This table holds calculated maximum gap near the Fermi level and defect formation energy for 11 point defects in crystals that contain selenium. The method is PBE+D3(BJ), and the program is ABINIT 10.8.3.

```
crystal,crystal structure,defect,max. gap near the Fermi level (eV),defect formation energy (eV)
Se5S,C2,"Se-on-S antisite, cell of 36 atoms",0.642,0.018
BiSeBr,Pnma,"H interstitial, cell of 25 atoms",1.266,1.222
Al2SeS,P-6m2,"S vacancy, +1.5% biaxial strain in the (0001) plane, cell of 31 atoms",0.661,4.073
Sb2Te2Se,R-3m,"Sb vacancy, cell of 34 atoms",0.205,1.927
Sn4Se3S5,Cm,"S vacancy (site 5 of 5), cell of 23 atoms",0.418,1.707
Al4Se3S,P3m1,"Se vacancy (site 3 of 3), cell of 31 atoms",0.721,3.265
Sn3Se5S,P3m1,"S vacancy, cell of 35 atoms",0.365,1.511
InSbTe2Se,R3m,"Sb vacancy, cell of 34 atoms",0.252,1.754
Ga4TeSeS2,R3m,"S-on-Se antisite, cell of 32 atoms",0.301,-0.306
Ga2TeSe,Cm,"Te vacancy (site 2 of 3), cell of 35 atoms",0.559,2.288
SnSeS,P6_3mc,"S-on-Se antisite, +1.6% biaxial strain in the (0001) plane, cell of 24 atoms",0.468,-0.240
```

Of all entries, the H interstitial in BiSeBr has the largest maximum gap near the Fermi level (1.266 eV) and the Sb vacancy in Sb2Te2Se the smallest (0.205 eV). The maximum gap near the Fermi level does not follow the defect formation energy in any clear way. Averaged over the 4 crystals that contain tellurium, the maximum gap near the Fermi level is 0.329 eV. Over the remaining crystals it is 0.649 eV.

Defect energies are for neutral defects, with atoms exchanged with the pure elements.